Iodine vacancies: outward shift of the neighbours and defect formation energy

Below are outward shift of the neighbours and defect formation energy for 6 iodine vacancies. These are calculated values, obtained with PBE+D3(BJ) in Quantum ESPRESSO 7.5.

\begin{tabular}{lrrrr}
\hline
crystal & crystal structure & defect & mean outward shift of neighbours (Å) & defect formation energy (eV) \\
\hline
PbI2 & P6\_3mc & I vacancy (site 3 of 4), cell of 35 atoms & -0.27 & 1.34 \\
CdPbI4 & P3m1 & I vacancy (site 1 of 4), cell of 23 atoms & -0.22 & 2.62 \\
Pb2I3Cl & P3m1 & I vacancy (site 4 of 6), cell of 35 atoms & -0.27 & 2.72 \\
SnPbI2Br2 & R3m & I vacancy (next to 3 Sn), cell of 23 atoms & -0.23 & 2.73 \\
LaIBr & P-6m2 & I vacancy, cell of 23 atoms & 0.00 & 3.59 \\
ZnI2O6 & P3 & I vacancy (site 2 of 2), cell of 26 atoms & 0.40 & 7.17 \\
\hline
\end{tabular}

In most cases, the crystal with the higher defect formation energy also has the larger outward shift of the neighbours. The tendency does not hold for the I vacancy in Pb2I3Cl and the I vacancy in CdPbI4. Here the I vacancy in Pb2I3Cl has the higher defect formation energy, 2.72 eV against 2.62 eV, but a smaller outward shift of the neighbours, -0.27 Å against -0.22 Å.

Only neutral defects are considered. The reference for exchanged atoms is the pure elements.